On the net spin moments per atom of crystals that contain oxygen

Calculations with HSEsol in VASP gave the net spin moments per atom of 11 crystals that contain oxygen, which are collected in the table below. Before these calculations, the structures had been relaxed using PBEsol. The mean atomic mass given in the table was not a result of the calculations but followed from the chemical formula.

```
crystal             net moment per atom (μB)  mean atomic mass (u)
Ti2AlFeO6 (R-3)                        0.300                    27
Mn2SeO (P-4m2)                         0.000                    51
VMnB2O6 (R-3)                          0.600                    22
CrFeO3 (R32)                           0.000                    31
BaSrMnWO6 (F-43m)                      0.500                    56
DyVO4 (I4_1/amd)                       0.833                    46
TiAl2BiO6 (R3)                         0.100                    41
Ca2ZnCoSi4O12 (C2)                     0.150                    25
La4NiCuO8 (Cmmm)                       0.071                    58
HfTi2MoO8 (Cmm2)                       0.167                    42
Sr2MnFeO6 (P4/mmm)                     0.700                    38
```

Across these crystals, the mean atomic mass varied without any evident pattern with respect to the net spin moment per atom.